### Calculated effective hole mass and band gap of crystals that contain calcium

The table lists the effective hole mass and band gap of 7 crystals that contain calcium, calculated with PBE in GPAW 26.7.0.

| crystal | structure | hole mass (mₑ) | band gap (eV) |
|---|---|---|---|
| Ca2WMoO8 | I-4 | 2.3 | 3.6 |
| SrCaO2 | R-3m | 0.9 | 3.4 |
| CaAl4PbS8 | P422 | 1.4 | 3.2 |
| CaMgS2 | P4/mmm | 0.5 | 2.1 |
| Ca2Mg4Bi3Sb | Cm | 0.1 | 0.7 |
| Ca2TeO | R-3m | 0.4 | 0.7 |
| Ca3Zn6BiAs3P2 | P31m | 0.2 | 0.3 |

Where the effective hole mass is larger, the band gap is usually larger too. Compare CaAl4PbS8 and SrCaO2: effective hole mass 1.4 mₑ against 0.9 mₑ, band gap 3.2 eV against 3.4 eV. Despite the larger effective hole mass, CaAl4PbS8 has the smaller band gap.

Calculations of this kind say nothing about synthesis. Some of the crystals listed exist only on paper.